### Point defects in crystals that contain potassium and their maximum shift of a host atom and outward shift of the neighbours

Calculations with UPET 0.3.1 at the PET-OMat-S+D3(BJ) level have now been completed for 14 point defects in crystals that contain potassium, and the table gives their maximum shift of a host atom and outward shift of the neighbours.

```
crystal	crystal structure	defect	max. shift of a host atom (Å)	mean outward shift of neighbours (Å)
KCd4P3	R-3m	P-on-Cd antisite (3-fold site), −3% biaxial strain in the (0001) plane, cell of 32 atoms	0.25	-0.19
KNiF3	cubic perovskite	K vacancy, cell of 39 atoms	0.08	0.08
K4ICl3	Pm-3m	K vacancy (next to 6 Cl), cell of 31 atoms	0.20	0.20
K2NiF4	I4/mmm	K vacancy, cell of 27 atoms	0.16	0.10
KAuS	Cmcm	S vacancy, cell of 23 atoms	0.34	-0.17
KGa3	I-4m2	K vacancy (16-fold site), cell of 23 atoms	0.26	-0.06
KHgAs	P6_3/mmc	As vacancy, cell of 23 atoms	0.09	-0.09
Rb3K3Au2O2	P-4m2	K-on-Rb antisite (site 1 of 2), cell of 30 atoms	0.27	-0.09
K6Si2O7	P2_1/c	K vacancy (site 1 of 3), cell of 29 atoms	0.48	0.13
CsKMnH6	F-43m	Cs vacancy, cell of 35 atoms	0.09	0.08
K3NaS2O8	P-3m1	S vacancy, cell of 27 atoms	0.35	-0.17
K4Br3Cl	Im-3m	Br vacancy, cell of 31 atoms	0.32	0.09
K4ZnAs2	R-3m	K vacancy (9-fold site), cell of 27 atoms	0.29	-0.07
K2BrCl	P4/mmm	Cl vacancy, cell of 31 atoms	0.11	0.10
```

Ranked by outward shift of the neighbours, the K vacancy in K4ICl3 stands at the top with 0.20 Å and the P-on-Cd antisite in KCd4P3 at the bottom with -0.19 Å. Across these crystals, outward shift of the neighbours does not follow maximum shift of a host atom in any obvious way.